Here we have 14 crystals of two elements. Their maximum atomic spin moment, degree of spin polarisation near the Fermi level and density of states near the Fermi level were computed with r2SCAN, using VASP. Before these calculations, the crystal structures were relaxed with a different method, PBEsol.

| crystal | structure | max. spin moment of an atom (μB) | degree of spin polarisation (%) | DOS within 0.2 eV of the Fermi level (states/eV per atom) |
|---|---|---|---|---|
| GdCd | CsCl type | 7.03 | 4.3 | 0.609 |
| FeSn2 | I4/mcm | 2.14 | 7.0 | 0.432 |
| Mn2Sb | P4/nmm | 3.59 | 15.7 | 0.719 |
| MnSi | NiAs type | 2.23 | 21.9 | 0.581 |
| MnFe7 | Cmmm | 2.56 | 16.3 | 0.667 |
| YCo2 | cubic Laves | 1.32 | 69.7 | 0.878 |
| FeSn | P6/mmm | 2.43 | 0.3 | 0.494 |
| MnAs | NiAs type | 3.26 | 2.1 | 0.460 |
| CoCu | Amm2 | 1.85 | 51.1 | 0.606 |
| TbSe | rock salt | 5.67 | 91.5 | 4.445 |
| FeBi2 | I4/mcm | 2.83 | 49.5 | 0.638 |
| Co3Ni | P2/m | 1.84 | 65.0 | 0.757 |
| Sc2V | P-6m2 | 1.75 | 47.7 | 0.774 |
| CrGe | P2_13 | 1.82 | 13.8 | 0.728 |

As a rule, crystals with a higher degree of spin polarisation near the Fermi level here also have a higher density of states near the Fermi level, though not every pair follows it. The tendency does not hold for CoCu and CrGe. The degree of spin polarisation near the Fermi level is 51.1 % for CoCu and 13.8 % for CrGe, while the density of states near the Fermi level is 0.606 states/eV per atom and 0.728 states/eV per atom respectively, so the density of states near the Fermi level of CoCu is lower. Averaged over the 3 crystals that contain cobalt, the degree of spin polarisation near the Fermi level is 61.9 %, compared with 24.6 % for the rest.